What this table holds is the lattice parameter c, density of states near the Fermi level and volume per atom of 6 crystals of space group Cmmm that contain arsenic. None of it is measured: every value comes from PBE calculations run in VASP.

<table>
<tr><th>crystal</th><th>c (Å)</th><th>DOS within 0.2 eV of the Fermi level (states/eV per atom)</th><th>volume per atom (Å³)</th></tr>
<tr><td>Al4As3N</td><td>3.59</td><td>0.3</td><td>16.27</td></tr>
<tr><td>TaWAs4</td><td>4.83</td><td>0.5</td><td>16.62</td></tr>
<tr><td>Ga4As3N</td><td>3.63</td><td>0.5</td><td>17.40</td></tr>
<tr><td>In4As3N</td><td>3.79</td><td>0.4</td><td>21.10</td></tr>
<tr><td>In4As3P</td><td>4.01</td><td>0.6</td><td>23.14</td></tr>
<tr><td>In4SbAs3</td><td>4.11</td><td>0.6</td><td>25.11</td></tr>
</table>

The volume per atom and the density of states near the Fermi level go the same way on the whole, in that the larger the one, the higher the other, as a rule rather than without fail. Compare In4As3N with TaWAs4. The volume per atom is larger for In4As3N (21.10 Å³ against 16.62 Å³), but the density of states near the Fermi level of In4As3N is lower (0.4 states/eV per atom against 0.5 states/eV per atom). In Al4As3N 0.3 states/eV per atom, Ga4As3N 0.5 states/eV per atom, In4As3N 0.4 states/eV per atom, one element steps down its group while the rest stay put, and the density of states near the Fermi level goes up at some steps and down at others.